Table of formation energies: crystals that contain germanium

The formation energies below were calculated for 10 crystals that contain germanium with r2SCAN, using GPAW. Mean atomic masses are fixed by the formulas and need no calculation.

| crystal | formation energy (eV/atom) | mean atomic mass (u) |
|---|---|---|
| Mg2GeSnP4 (I-4) | −0.411 | 45.48 |
| Si3Ge2SnC2 (Amm2) | 0.419 | 46.53 |
| Si4GePb (P3m1) | 0.201 | 65.36 |
| Si3GeSn2 (Imm2) | 0.122 | 65.72 |
| Ge11Sn (Cm) | 0.022 | 76.47 |
| Pd4SiGe (P-6) | −0.614 | 87.73 |
| LaIrGe3 (I4mm) | −0.786 | 109.80 |
| Sr2Au3PdGe4 (Ibam) | −0.573 | 116.31 |
| Hf3Ge2 (P4/mbm) | −0.763 | 136.15 |
| LuAuGe (P6_3mc) | −0.833 | 148.19 |

Formation energy ranges from −0.833 eV/atom for LuAuGe to 0.419 eV/atom for Si3Ge2SnC2. By and large, the crystals with the higher mean atomic mass are those with the lower formation energy. Compare Si4GePb with Mg2GeSnP4. With 65.36 u, Si4GePb has the higher mean atomic mass (against 45.48 u), yet its formation energy of 0.201 eV/atom is higher than the −0.411 eV/atom of Mg2GeSnP4. The 4 crystals that contain tin have a mean formation energy of 0.038 eV/atom. The others average −0.561 eV/atom.